## Elastic constant C13, mean nearest-neighbour distance, bulk modulus and elastic constant C33 of crystals that contain oxygen

The elastic constant C13, mean nearest-neighbour distance, bulk modulus and elastic constant C33 below are computed values. We got them with SevenNet-l3i5 in SevenNet 0.13.0, for 9 crystals that contain oxygen.

| crystal | structure | C13 (GPa) | mean nearest-neighbour distance (Å) | bulk modulus (GPa) | C33 (GPa) |
|---|---|---|---|---|---|
| Sc4Se3O3 | R32 | 68 | 2.312 | 96.6 | 111 |
| LiHf2BiO6 | R3 | 61 | 2.100 | 103.4 | 164 |
| Sr2MnAlO6 | P4/mmm | 94 | 2.081 | 139.6 | 216 |
| Mg2ZnCdO4 | R3m | 96 | 2.172 | 150.2 | 280 |
| BaCaRu2O6 | P4/mmm | 119 | 2.139 | 155.8 | 182 |
| ScTiGa2O6 | R3 | 110 | 1.968 | 170.5 | 220 |
| NaLaTi2O6 | P4/mmm | 122 | 2.100 | 175.0 | 305 |
| KRu2BiO6 | P4/mmm | 161 | 2.131 | 180.4 | 278 |
| TiVO4 | P-42_1m | 185 | 1.950 | 218.7 | 370 |

Now compare the bulk modulus with the elastic constant C13. A higher bulk modulus mostly comes with a higher elastic constant C13. But look at LiHf2BiO6 and Sc4Se3O3. LiHf2BiO6 has the higher bulk modulus, 103.4 GPa against 96.6 GPa. Yet its elastic constant C13 is lower: 61 GPa against 68 GPa. There are 3 crystals here that contain titanium. On average their bulk modulus is 188.1 GPa, against 137.7 GPa for the remaining ones.